## Density of states near the Fermi level, density and volume per atom of crystals of space group P6/mmm

For 7 crystals of space group P6/mmm, the density of states near the Fermi level, density and volume per atom were calculated with PBE+rVV10L, using VASP. The results are gathered in the table below. Unlike the other columns, the mean atomic mass does not come from the calculations but from the formula of each crystal.

```
crystal	DOS within 0.2 eV of the Fermi level (states/eV per atom)	density (g/cm³)	mean atomic mass (u)	volume per atom (Å³)
TaB2	0.3	12.19	68	9.20
NbB2	0.3	6.87	38	9.23
LaRu3Si2	0.9	8.25	83	16.71
LaIr3Si2	0.3	12.61	129	16.94
Ti	1.0	4.69	48	16.94
YGa2	0.4	6.07	76	20.84
SrGa2	0.5	4.86	76	25.88
```

If we compare the density with the density of states near the Fermi level, we see a general tendency for a higher density to come with a lower density of states near the Fermi level. The tendency is not without exceptions. Compare LaRu3Si2 with YGa2: the density of LaRu3Si2, 8.25 g/cm³, is higher than the 6.07 g/cm³ of YGa2, and yet the density of states near the Fermi level of LaRu3Si2, 0.9 states/eV per atom, is higher than that of YGa2, 0.4 states/eV per atom.